Density, volume per atom and band gap in crystals that contain oxygen

Below you find the density, volume per atom and band gap of 7 crystals that contain oxygen. None of these values were measured. They were calculated with PBE in the unnamed code.

| crystal | structure | density (g/cm³) | volume per atom (Å³) | band gap (eV) |
|---|---|---|---|---|
| TaNbO5 | Pmc2_1 | 4.689 | 17.901 | 2.74 |
| InCuSnO4 | Pmc2_1 | 6.523 | 13.130 | 0.00 |
| WMoO5 | I4mm | 4.761 | 17.926 | 0.00 |
| TaAgO3 | cubic perovskite | 8.785 | 12.733 | 1.72 |
| GeO2 | I4/mmm | 2.649 | 21.863 | 2.64 |
| TaAsO4 | Pnna | 6.418 | 13.794 | 2.83 |
| LaCoO3 | cubic perovskite | 7.239 | 11.279 | 0.00 |

A pattern appears when we sort by volume per atom. As the volume per atom becomes larger, the density mostly becomes lower. Some crystals may break the pattern. Take WMoO5 and TaNbO5 as a counterexample. Their volume per atom values are 17.926 Å³ and 17.901 Å³. Their density values are 4.761 g/cm³ and 4.689 g/cm³. So WMoO5 has the larger volume per atom, but its density is higher. Which crystal has the largest volume per atom? The answer is GeO2, with 21.863 Å³. The smallest volume per atom is found for LaCoO3, with 11.279 Å³.

PBE usually gives volumes slightly larger than measured ones. So its densities are slightly too low.